Computed maximum gap near the Fermi level and distance to the site's neighbours for silicon-doped crystals

All values in the table were calculated with r2SCAN+D3(BJ) using the unnamed plane-wave code. They cover the maximum gap near the Fermi level and distance to the site's neighbours of 9 silicon-doped crystals.

```
crystal,crystal structure,defect,max. gap near the Fermi level (eV),mean distance to neighbours (Å)
Sb2Te2Se,R-3m,"Si-doped, cell of 35 atoms",0.22,2.6717
GaInF6,R-3,"Si-doped, cell of 32 atoms",5.22,1.7115
Ga4Te3S,Cm,"Si-doped, cell of 32 atoms",0.92,2.5287
AlGa5In2Se8,P3m1,"Si-doped, cell of 64 atoms",0.96,2.3944
GeS2,P4_2/nmc,"Si-doped, cell of 24 atoms",1.56,2.1518
Ga3InSe4,P3m1,"Si-doped, cell of 32 atoms",1.09,2.3767
ZnSnP2,P-4m2,"Si-doped, cell of 32 atoms",0.61,2.4535
As2S3,C2/m,"Si-doped, cell of 30 atoms",0.79,2.3271
MoSe2,P6_3/mmc,"Si-doped, cell of 24 atoms",0.43,2.3875
```

In the table, Si-doped Sb2Te2Se has the smallest maximum gap near the Fermi level, 0.22 eV, and Si-doped GaInF6 the largest, 5.22 eV. Where the distance to the site's neighbours is larger, the maximum gap near the Fermi level is usually smaller. Si-doped Ga4Te3S has a larger distance to the site's neighbours than Si-doped MoSe2, 2.5287 Å against 2.3875 Å, but a larger maximum gap near the Fermi level, 0.92 eV against 0.43 eV. This runs against the trend.